## Minimum direct gap and ionisation energy of films with (10-10) faces

HSE06 calculations in VASP give the minimum direct gap and ionisation energy of the 18 films with (10-10) faces listed here. The crystal structures come from an earlier relaxation with PBEsol.

| crystal | crystal structure | film | minimum direct gap (eV) | ionisation energy (eV) |
|---|---|---|---|---|
| SiO2(10-10) | P3_121 | 10.0 Å | 5.612 | 9.05 |
| GaInO3(10-10) | P6_3/mmc | 11.5 Å | 2.641 | 7.00 |
| MgO(10-10) | wurtzite | 5.7 Å | 4.510 | 6.67 |
| HgS(10-10) | P3_221 | 11.9 Å | 2.579 | 6.56 |
| Sc2GaInO6(10-10) | P-3m1 | 11.7 Å | 3.538 | 6.33 |
| HgSe(10-10) | P3_121 | 13.5 Å | 1.693 | 6.15 |
| Zn3Se2O(10-10) | – | 10 Å, O at the surface | 2.163 | 6.02 |
| BP(10-10) | wurtzite | 5.5 Å | 2.538 | 5.94 |
| ZnHgSe2(10-10) | P6_3mc | 7.2 Å | 1.521 | 5.82 |
| AlAs(10-10) | – | 14 Å, As at the surface | 2.340 | 5.79 |
| InN(10-10) | wurtzite | 12.3 Å | 0.911 | 5.70 |
| ZnTe(10-10) | – | 7 Å, Te at the surface | 2.667 | 5.69 |
| LiSbTe2(10-10) | P-3m1 | 7.4 Å | 1.561 | 5.42 |
| Ge(10-10) | P6_3/mmc | 3.5 Å, H-capped | 2.170 | 5.25 |
| Pb6SeS5(10-10) | P-3m1 | 3.6 Å | 1.562 | 4.90 |
| Sn2PbSe2S(10-10) | P-3m1 | 3.6 Å | 0.727 | 4.79 |
| SiGe3(10-10) | P6_3mc | 13.7 Å, H-capped | 1.345 | 4.76 |
| Li3P(10-10) | P6_3/mmc | 3.6 Å | 1.482 | 3.48 |

Minimum direct gap and ionisation energy tend to rise together, with a larger minimum direct gap mostly paired with a higher ionisation energy. One exception is ZnTe(10-10). Its minimum direct gap is larger than that of HgSe(10-10), 2.667 eV against 1.693 eV, but its ionisation energy is lower, 5.69 eV against 6.15 eV. Averaged over the 5 crystals that contain oxygen, the minimum direct gap is 3.693 eV, against 1.777 eV for the others.